We calculated the band gaps of 11 crystals that contain scandium with HSEsol, using the unnamed code, and list them in the table. The geometries were taken from an earlier relaxation with PBEsol, a method different from the one used here. The column with the mean atomic mass comes from the formula of each crystal, not from the calculations.

| crystal | structure | band gap (eV) | mean atomic mass (u) |
|---|---|---|---|
| La2ScBiO6 | P4/mmm | 0.00 | 62.8 |
| ScAlGa4In2S12 | P1 | 2.10 | 48.3 |
| ScIn2BN4 | Cm | 1.52 | 42.7 |
| YScGa2O6 | R3 | 5.21 | 36.9 |
| YSc2N3 | Immm | 0.84 | 36.8 |
| Y2ScBN4 | Cm | 2.63 | 36.2 |
| ScGaO3 | R32 | 5.61 | 32.5 |
| Sc3Al2InN6 | P3m1 | 1.57 | 32.3 |
| ScAl2SbO6 | R3 | 3.77 | 31.7 |
| Sc2AlN3 | P-3m1 | 1.36 | 26.5 |
| Sc2BN3 | P4/mmm | 0.00 | 23.8 |

Among the crystals, 3 contain gallium. Their band gap averages 4.31 eV, while that of the others averages 1.46 eV. For these crystals, there is no evident connection between the band gap and the mean atomic mass.